The table lists the bulk modulus, maximum zone-centre phonon frequency without LO shift, mean nearest-neighbour distance and elastic constant C44 of 8 crystals that contain antimony, calculated with PBEsol in the unnamed code.

```
crystal	bulk modulus (GPa)	max. phonon at Γ, no LO shift (cm⁻¹)	mean nearest-neighbour distance (Å)	C44 (GPa)
BSbO4 (I4_1/amd)	219.9	956.5	1.579	130.40
PbSb2O6 (R3)	55.8	694.2	2.056	31.55
Al5SbAsP3 (R3m)	74.5	443.4	2.410	34.10
In4SbAsP2 (I-42m)	56.4	299.1	2.610	34.87
In3SbAsP (P3m1)	52.8	295.1	2.622	21.84
In7Sb3As4 (R3m)	48.8	208.4	2.682	20.28
Hf2InPt2Sb (I-42d)	149.5	191.0	2.723	74.76
ThSbSe (P4/nmm)	87.7	174.9	2.995	38.26
```

Where the elastic constant C44 is higher, the bulk modulus is usually higher too. One departure from the trend concerns In4SbAsP2 and Al5SbAsP3. The elastic constant C44 is 34.87 GPa for In4SbAsP2 and 34.10 GPa for Al5SbAsP3, while the bulk modulus is 56.4 GPa and 74.5 GPa respectively, so the bulk modulus of In4SbAsP2 is lower.